## Minimum optical phonon frequency, mean nearest-neighbour distance and maximum zone-centre phonon frequency without LO shift of crystals that contain caesium

The table covers 14 crystals that contain caesium. Its columns give the minimum optical phonon frequency, mean nearest-neighbour distance and maximum zone-centre phonon frequency without LO shift, computed with MACE-MPA-0 in MACE. One column is different: the mean atomic mass is taken from the formula, not from the calculations.

| crystal | min. optical phonon at Γ (cm⁻¹) | mean nearest-neighbour distance (Å) | mean atomic mass (u) | max. phonon at Γ, no LO shift (cm⁻¹) |
|---|---|---|---|---|
| Cs2NaFeF6 (Fm-3m) | 73.3 | 2.28 | 45.9 | 432.40 |
| CsLuHf2O6 (Pmm2) | -28.1 | 2.12 | 76.1 | 700.06 |
| Cs3PtF5 (P4/mbm) | -46.3 | 2.47 | 76.5 | 517.60 |
| Cs6I4O (R-3c) | 16.3 | 3.28 | 120.1 | 191.08 |
| CsNaNiF6 (F-43m) | -93.7 | 2.09 | 36.5 | 519.96 |
| Cs2ZnMoF6 (Fm-3m) | -68.4 | 2.42 | 54.1 | 476.04 |
| CsCaBr3 (cubic perovskite) | 31.5 | 3.13 | 82.5 | 175.13 |
| Cs2SnPbI6 (P4/mmm) | -33.2 | 3.42 | 135.3 | 123.77 |
| Cs2Zn3SN2 (P6/mmm) | -142.2 | 2.46 | 65.3 | 716.26 |
| CsLiI2 (P-3m1) | 41.5 | 3.33 | 98.4 | 214.37 |
| Cs2Zn3SeN2 (P6/mmm) | -129.3 | 2.46 | 71.1 | 677.95 |
| CsPbF3 (cubic perovskite) | -28.3 | 2.66 | 79.4 | 132.89 |
| Cs2Zn3TeN2 (P6/mmm) | -70.1 | 2.47 | 77.2 | 636.45 |
| CsLuMn2O6 (P-6m2) | -310.4 | 2.08 | 51.4 | 701.08 |

- Crystals with a larger mean nearest-neighbour distance tend to have a higher mean atomic mass as well. The rule is not strict.
- Cs2ZnMoF6 and CsLuHf2O6 break the pattern. With 2.42 Å against 2.12 Å, Cs2ZnMoF6 has the larger mean nearest-neighbour distance. Its mean atomic mass of 54.1 u is lower than the 76.1 u of CsLuHf2O6.
- The largest mean nearest-neighbour distance belongs to Cs2SnPbI6, with 3.42 Å. The smallest mean nearest-neighbour distance belongs to CsLuMn2O6, with 2.08 Å.

In this table, a negative frequency stands for an imaginary one. An imaginary frequency means the structure is not stable in this form.